This report covers 16 crystals that contain manganese. Their formation energy and shear modulus were obtained from SevenNet-0 calculations carried out in SevenNet and are given in the following table. The mean atomic mass listed in the table is not a result of the calculations but follows directly from the chemical formula.

```
crystal        structure  formation energy (eV/atom)  mean atomic mass (u)  shear modulus (GPa)
Mn3Fe3Ni2           P4mm                        0.03                    56                90.82
Mn2Fe4CoNi          Pmmm                       −0.01                    56                53.47
Mn3Co2Ni           P-3m1                       −0.02                    57                31.11
Mn2ZnNi           P4/mmm                       −0.05                    58                49.39
MnAl4Pt           I4/mmm                       −0.50                    60                33.29
Zr2NbMn8Al          P3m1                       −0.20                    62                29.03
MnGaFeAs            P2_1                       −0.14                    64                38.58
Mn2AlSb             P2_1                       −0.05                    65                45.73
ZrVMn               Imma                       −0.15                    66                17.04
MnNi2Pd           I4/mmm                       −0.08                    70                33.25
Mn2Cu2SbAs        P2_1/m                        0.02                    72                15.54
MnNi2Sb         P6_3/mmc                       −0.11                    74                 4.92
MnCoNi5Pt           Pmmm                       −0.03                    75                57.73
Nb2Mn              P-3m1                        0.05                    80                27.40
MnCu4HgGe2Te8       Amm2                       −0.15                   105                11.38
MnCdTe2             P3m1                       −0.30                   106                 7.75
```

At the upper end of the range, Mn3Fe3Ni2 reaches a shear modulus of 90.82 GPa. At the lower end stands MnNi2Sb, with 4.92 GPa. On the whole, mean atomic mass and shear modulus move in opposite directions across the table, although individual crystals depart from this. MnCoNi5Pt and Mn3Co2Ni form an exception: the higher mean atomic mass belongs to MnCoNi5Pt (75 u, compared with 57 u), whereas its shear modulus (57.73 GPa) is higher than that of Mn3Co2Ni (31.11 GPa). Averaged over the 3 crystals that contain iron, the shear modulus is 60.96 GPa. For the remaining crystals the mean is 27.97 GPa. It remains outside the scope of such calculations to show whether all these crystals can be made, and some are known only on paper.